## Point defects in crystals that contain tantalum: calculated distance to the site's neighbours, change in volume per atom and gap between filled and empty levels

Here we have 8 point defects in crystals that contain tantalum, and for each of them the distance to the site's neighbours, change in volume per atom and gap between filled and empty levels as calculated with PBEsol. The calculations were run in the unnamed plane-wave code.

```
crystal,crystal structure,defect,mean distance to neighbours (Å),change in volume (%),gap between filled and empty levels (eV)
TaGaO4,P2/c,12.5% S,2.406,10.39,1.78
CaTa4O11,P6_322,"P-doped, cell of 32 atoms",2.512,1.59,0.75
Ta3S5,P1,"Cl-doped, cell of 32 atoms",2.502,0.27,0.00
Ba2LaTaO6,R-3,"Sn-doped, cell of 40 atoms",2.066,0.44,0.00
ScTaO4,P2/c,"Pb-doped, cell of 24 atoms",2.284,3.69,0.00
TaP,I4_1md,"Mo-doped, cell of 36 atoms",2.488,-0.53,0.00
Mg2TaN3,C2/m,"Mo-doped, cell of 36 atoms",2.089,-0.61,0.00
TaGa2SbO8,Cmmm,"Ge-doped, cell of 48 atoms",1.927,0.18,0.00
```

On the whole, crystals with a larger change in volume per atom also have a larger gap between filled and empty levels, though the pattern is not without exceptions. Pb-doped ScTaO4 does not fit this tendency: its change in volume per atom is larger than that of P-doped CaTa4O11 (3.69 % against 1.59 %), yet its gap between filled and empty levels is smaller (0.00 eV against 0.75 eV). Of all the crystals listed, TaGaO4 with 12.5% S has the largest change in volume per atom (10.39 %) and Mo-doped Mg2TaN3 the smallest (−0.61 %). If we separate out the 5 crystals that contain oxygen, their mean change in volume per atom is 3.26 %, against −0.29 % for the rest.